Lattice parameter a and band gap for crystals of space group Fm-3m that contain chlorine

This table collects calculated lattice parameter a and band gap for 8 crystals of space group Fm-3m that contain chlorine, obtained with PBEsol as implemented in VASP. Band gaps calculated with PBEsol are usually smaller than measured ones.

```
crystal	a (Å)	band gap (eV)
Cs2AgAuCl6	10.157	0.00
K2GaCuCl6	9.684	0.00
K2GaAuCl6	10.002	0.00
K2GaAgCl6	9.982	0.67
CdAg6Cl8	10.883	0.91
Rb2PbCl6	10.194	1.16
Cs2SnCl6	10.352	2.61
Cs2LiBiCl6	10.488	3.54
```

Among these crystals, the largest lattice parameter a belongs to CdAg6Cl8, at 10.883 Å, and the smallest to K2GaCuCl6, at 9.684 Å. Where the band gap is larger, the lattice parameter a is in most cases larger too. This does not hold for K2GaAgCl6 and Cs2AgAuCl6. The band gap of K2GaAgCl6 is larger (0.67 eV against 0.00 eV), while its lattice parameter a is smaller (9.982 Å against 10.157 Å).